### Crystals that contain selenium: density, band gap and volume per atom

Calculations with PBE in VASP supply the density, band gap and volume per atom of 11 crystals that contain selenium, which the following table sets side by side.

```
crystal      structure  density (g/cm³)  band gap (eV)  volume per atom (Å³)
Rb4SeS          P4/mmm             2.96          1.841                 42.31
Zn8SeS7           P3m1             4.16          1.496                 20.60
SiGeSnSe6           Cc             4.27          1.104                 29.95
Mg3Sn3Se2S4       P2/m             4.35          0.000                 22.75
NaTiCu3Se4       P-43m             4.62          1.357                 23.04
ZnCd4Se5           R3m             5.29          0.503                 28.55
ZrTiSe4         P4/nbm             5.43          0.000                 23.19
Mn4Te3Se         P-6m2             6.33          0.000                 22.36
Pb6TeSe5          P3m1             6.44          0.911                 37.92
GaTlTeSe          Fmmm             6.60          0.475                 30.25
SnPbSe2           Pmm2             6.86          0.000                 29.27
```

Where the density is higher, the band gap tends to be smaller. Compare Pb6TeSe5 with Mg3Sn3Se2S4. The density is higher for Pb6TeSe5, 6.44 g/cm³ against 4.35 g/cm³, and still the band gap of Pb6TeSe5 is larger: 0.911 eV against 0.000 eV.

A further counterexample comes from GaTlTeSe and ZrTiSe4. GaTlTeSe carries the higher density (6.60 g/cm³ against 5.43 g/cm³), and still its band gap comes out larger, at 0.475 eV compared with 0.000 eV for ZrTiSe4. Compare SiGeSnSe6 and Mg3Sn3Se2S4: almost equal in density (4.27 g/cm³ and 4.35 g/cm³), they part ways in band gap (1.104 eV and 0.000 eV).

Band gaps from PBE usually come out smaller than measured ones.